We look at 9 point defects in crystals that contain cadmium. The table gives their change in volume per atom and density of states near the Fermi level. The values were calculated in Quantum ESPRESSO with PBEsol.

\begin{tabular}{lrrrr}
\hline
crystal & crystal structure & defect & change in volume (\%) & DOS within 0.4 eV of the Fermi level (states/eV per atom) \\
\hline
SrCd & CsCl type & K-doped, cell of 32 atoms & 0.60 & 0.727 \\
CdCoO2 & R-3m & 14.3\% Ga & -0.48 & 0.638 \\
CdO & rock salt & Li-doped, cell of 32 atoms & -1.70 & 0.403 \\
In3Cd5 & P3m1 & 20\% Mg & 0.42 & 0.397 \\
InCdAu2Sn & P-6m2 & 16.7\% Ag & -0.44 & 0.357 \\
Cd2Rh & P4/mmm & 12.5\% Pd, −0.8\% biaxial strain in the (001) plane & 0.08 & 0.351 \\
Li2CdAu & Heusler & 12.5\% Hg & 1.00 & 0.289 \\
LiLaCdP2 & Pmmm & 25\% Ga & -1.00 & 0.284 \\
Cd & hcp & Ga-doped, cell of 36 atoms & -0.05 & 0.247 \\
\hline
\end{tabular}

In this table, knowing the density of states near the Fermi level does not tell us much about the change in volume per atom.